## Calculated minimum direct gaps of crystals that contain selenium

We calculated the minimum direct gaps of 6 crystals that contain selenium using rVV10 as implemented in VASP. The table below collects the values. Before these calculations, the crystal structures had been relaxed with r2SCAN+D3(BJ). The column of mean atomic masses derived from the formulas, not from the calculations.

| crystal | structure | mean atomic mass (u) | minimum direct gap (eV) |
|---|---|---|---|
| In4TeSe2S | Cm | 97.11 | 0.3 |
| Nb2SeS3Br4 | Cm | 68.06 | 1.2 |
| Sn4Se5S3 | Cm | 80.49 | 0.8 |
| WSe3 | P4/mbm | 105.19 | 0.5 |
| WMo3Se4S4 | R3m | 76.32 | 1.5 |
| ZrSe3 | P2_1/m | 82.03 | 0.6 |

Where the minimum direct gap was larger, the mean atomic mass was usually lower. The tendency did not hold for WSe3 and In4TeSe2S. Although WSe3 had the larger minimum direct gap, 0.5 eV against 0.3 eV, its mean atomic mass was higher (105.19 u against 97.11 u).